For 8 point defects in crystals that contain bismuth, the table reports the outward shift of the neighbours and maximum atomic spin moment, computed at the PBE level in the unnamed plane-wave code.

```
crystal    crystal structure                                             defect  mean outward shift of neighbours (Å)  max. spin moment of an atom (μB)
ZrCoBi          half-Heusler                Bi-on-Zr antisite, cell of 48 atoms                                  0.04                              0.22
AlFe2BiO6                 R3                       Bi vacancy, cell of 39 atoms                                  0.02                              3.49
BiFeO3                   R3c                        O vacancy, cell of 29 atoms                                  0.11                              3.48
NaTi2BiO6                 R3  Na-on-Ti antisite (6-fold site), cell of 30 atoms                                  0.27                              0.25
Ti4Bi2O11               C2/m                       Bi vacancy, cell of 33 atoms                                  0.30                              0.50
FeBiSO2                 P4mm                Fe-on-Bi antisite, cell of 30 atoms                                 -0.06                              3.57
BiVO4                   Pbcn          O vacancy (2-fold site), cell of 47 atoms                                  0.15                              0.64
Mn6SnBi                P-6m2        Mn vacancy (12-fold site), cell of 23 atoms                                  0.02                              2.75
```

- Crystals with a larger outward shift of the neighbours tend to have a smaller maximum atomic spin moment, although the relation is not strict.
- One case that departs from this is the Bi vacancy in Ti4Bi2O11, whose outward shift of the neighbours of 0.30 Å exceeds the 0.04 Å of the Bi-on-Zr antisite in ZrCoBi, while its maximum atomic spin moment of 0.50 μB is larger than the 0.22 μB of the Bi-on-Zr antisite in ZrCoBi.
- Of the crystals listed, 3 contain iron. Their mean outward shift of the neighbours is 0.02 Å, against 0.16 Å for the remainder.
- Within the table, the outward shift of the neighbours is largest for the Bi vacancy in Ti4Bi2O11, at 0.30 Å, and smallest for the Fe-on-Bi antisite in FeBiSO2, at -0.06 Å.